Calculated band gaps of crystals of space group Amm2 that contain oxygen

Calculations with FLEUR at the WC level have now been completed for 6 crystals of space group Amm2 that contain oxygen, and the table gives their band gaps. The crystal structures used here had been relaxed beforehand with LDA. Mean atomic masses were taken from the formulas, not from the calculations. Measured band gaps are usually larger than those calculated with WC.

```
crystal	band gap (eV)	mean atomic mass (u)
MgZrO3	2.0	33
BaHf2PbO6	3.8	80
CaSnO3	1.7	41
BaSrHf2O6	3.7	68
ZrGeO3	2.4	42
SrZrO3	3.5	45
```

For band gap, the range runs from 1.7 eV for CaSnO3 up to 3.8 eV for BaHf2PbO6. With some exceptions, the crystals whose band gap is larger also show a higher mean atomic mass. The trend does not hold for MgZrO3 and CaSnO3. Although MgZrO3 has the larger band gap (2.0 eV against 1.7 eV), its mean atomic mass is lower: 33 u against 41 u.